# Calculated density and volume per atom for crystals that contain tin

Calculated quantities: density and volume per atom. Set: 8 crystals that contain tin. Method: rigid-ion Morse. Program: LAMMPS. The column for mean atomic mass is derived from the composition alone.

```json
[
  {"crystal": "CoSnO3", "structure": "R-3", "density (g/cm³)": 6.521, "mean atomic mass (u)": 45.13, "volume per atom (Å³)": 11.491},
  {"crystal": "Ba3ZrTiSnO9", "structure": "Amm2", "density (g/cm³)": 6.496, "mean atomic mass (u)": 54.25, "volume per atom (Å³)": 13.868},
  {"crystal": "SiGeSn2O8", "structure": "Immm", "density (g/cm³)": 6.225, "mean atomic mass (u)": 38.84, "volume per atom (Å³)": 10.361},
  {"crystal": "BaSrZrSnO6", "structure": "I4/mmm", "density (g/cm³)": 6.211, "mean atomic mass (u)": 53.09, "volume per atom (Å³)": 14.194},
  {"crystal": "Zr2GeSnO8", "structure": "P2/m", "density (g/cm³)": 5.926, "mean atomic mass (u)": 41.81, "volume per atom (Å³)": 11.716},
  {"crystal": "SrCaTiSnO6", "structure": "I-4", "density (g/cm³)": 5.264, "mean atomic mass (u)": 39.03, "volume per atom (Å³)": 12.310},
  {"crystal": "SnO2", "structure": "P6_422", "density (g/cm³)": 3.471, "mean atomic mass (u)": 50.24, "volume per atom (Å³)": 24.033},
  {"crystal": "TiSnO4", "structure": "P6_3mc", "density (g/cm³)": 2.453, "mean atomic mass (u)": 38.43, "volume per atom (Å³)": 26.013}
]
```

On the whole, volume per atom decreases as density increases. Entries with a higher density mostly show a smaller volume per atom. Compare Ba3ZrTiSnO9 (density 6.496 g/cm³, volume per atom 13.868 Å³) with Zr2GeSnO8 (density 5.926 g/cm³, volume per atom 11.716 Å³). Here the crystal with the higher density has the larger volume per atom. Ba3ZrTiSnO9 has the larger volume per atom, yet the higher density. This follows from its mean atomic mass of 54.25 u, compared with 41.81 u for Zr2GeSnO8: the gain in mass exceeds the gain in volume. Another exception occurs for BaSrZrSnO6 relative to SrCaTiSnO6. Density: 6.211 g/cm³ for BaSrZrSnO6, 5.264 g/cm³ for SrCaTiSnO6, so the density of BaSrZrSnO6 is higher. Volume per atom: 14.194 Å³ for BaSrZrSnO6, 12.310 Å³ for SrCaTiSnO6, so the volume per atom of BaSrZrSnO6 is larger. Although the atoms of BaSrZrSnO6 occupy more volume than those of SrCaTiSnO6, BaSrZrSnO6 has the higher density. Its atoms are heavier on average, at 53.09 u compared with 39.03 u, and this outweighs the larger volume per atom. The largest value of volume per atom is found for TiSnO4, the smallest for SiGeSn2O8. The two values are 26.013 Å³ and 10.361 Å³.